## Calculated densities of states near the Fermi level for crystals that contain platinum

For 18 crystals that contain platinum, densities of states near the Fermi level were computed with AM05, using SIESTA 5.4.2, and are collected below. Before these calculations, all crystal structures had been relaxed with PBEsol. The column for mean atomic mass is fixed by each formula and was not calculated.

| crystal | structure | DOS within 0.2 eV of the Fermi level (states/eV per atom) | mean atomic mass (u) |
|---|---|---|---|
| FePt | CsCl type | 1.49 | 125.46 |
| Mn4Fe3Pt | Pmmm | 1.32 | 72.80 |
| MnFe2Ni5Pt2 | P4mm | 1.31 | 85.03 |
| Co2NiPt | I4/mmm | 1.14 | 92.91 |
| ZnCo3PdPt3 | P4mm | 1.04 | 116.73 |
| MnFePt6 | Fm-3m | 0.88 | 160.16 |
| Fe3Co4Pt | P4/mmm | 0.76 | 74.79 |
| FePt | P4/mmm | 0.64 | 125.46 |
| VPdPt2Si2Ge2 | Pm | 0.63 | 93.62 |
| BaPt5 | P6/mmm | 0.63 | 185.46 |
| ScZnPt | Cmcm | 0.50 | 101.81 |
| NiPtGe3 | P3m1 | 0.48 | 94.33 |
| PtTeSe | P2_1/m | 0.34 | 133.88 |
| BaPtSi3 | I4mm | 0.33 | 83.33 |
| NiPdPt2Si2Ge2 | Pm | 0.29 | 94.59 |
| NiPtSi2 | Pmn2_1 | 0.26 | 77.49 |
| NiPtSi2 | Pmc2_1 | 0.23 | 77.49 |
| Al3NiPt | P3m1 | 0.21 | 66.94 |

Knowing the density of states near the Fermi level of a crystal here says little about its mean atomic mass. Mean density of states near the Fermi level: 1.17 states/eV per atom for the 3 crystals that contain manganese, 0.60 states/eV per atom for all others.